For 9 crystals that contain cadmium, the band gaps have been calculated with HSE06, using PySCF 2.15.1. The results are collected in the table below. Prior to these calculations, the crystal structures had been relaxed with PBE. The mean atomic mass listed in the table is not a result of the calculations but follows directly from the chemical formula.

```
crystal	mean atomic mass (u)	band gap (eV)
ZnCdSeS (P3m1)	72	1.835
CdSe (zinc blende)	96	1.095
ZnCdHgS3 (P3m1)	79	1.155
In2CdTe2Se2 (C2)	108	1.270
BaCd2P2 (P-3m1)	85	1.214
CdS (zinc blende)	72	1.730
ZnCdHgTe3 (P3m1)	127	0.503
ZnCdHgSe3 (P3m1)	103	0.478
CdHgS2 (Pmn2_1)	94	0.811
```

The values of band gap are bounded by those of ZnCdSeS and ZnCdHgSe3, at 1.835 eV and 0.478 eV respectively. The table shows a tendency for the band gap to decrease as the mean atomic mass increases, though not without exceptions.

This does not hold for In2CdTe2Se2 and CdHgS2. The mean atomic mass is 108 u for In2CdTe2Se2 and 94 u for CdHgS2, while the band gap is 1.270 eV and 0.811 eV, so the band gap of In2CdTe2Se2 is larger. Averaged over the 4 crystals that contain mercury, the band gap is 0.737 eV. For the remaining crystals the mean is 1.429 eV.